Results for crystals that contain silicon: maximum atomic spin moment, degree of spin polarisation near the Fermi level and density of states near the Fermi level

For 7 crystals that contain silicon, the maximum atomic spin moment, degree of spin polarisation near the Fermi level and density of states near the Fermi level were calculated with HSE06 using the unnamed code, and the results are given below. No calculation is required for the mean atomic mass, which is fixed by the formula.

```
crystal            max. spin moment of an atom (μB)  degree of spin polarisation (%)  DOS within 0.2 eV of the Fermi level (states/eV per atom)  mean atomic mass (u)
Mn2SiGe (P2_1)                                 3.89                               26                                                      0.414                 52.65
Fe2PtSi (F-43m)                                3.34                               30                                                      0.188                 83.71
Fe2CoSi (F-43m)                                3.05                               58                                                      0.604                 49.68
V2Co4Si3Ge (Amm2)                              2.33                               78                                                      0.168                 49.45
Ni2Ru2SiGe (P4mm)                              1.33                               51                                                      0.174                 70.04
V2CoNi2Si4 (P3m1)                              1.14                               66                                                      0.267                 43.39
CoSi (CsCl type)                               1.09                               49                                                      0.099                 43.51
```

The mean atomic mass and the maximum atomic spin moment largely increase together: the larger the maximum atomic spin moment, the higher the mean atomic mass in most cases. One deviation is found for Fe2CoSi and Ni2Ru2SiGe. The maximum atomic spin moment is 3.05 μB for Fe2CoSi and 1.33 μB for Ni2Ru2SiGe, while the mean atomic mass is 49.68 u and 70.04 u, so the mean atomic mass of Fe2CoSi is lower despite its larger maximum atomic spin moment. At the upper end of the range of maximum atomic spin moment lies Mn2SiGe with 3.89 μB. At the lower end lies CoSi with 1.09 μB.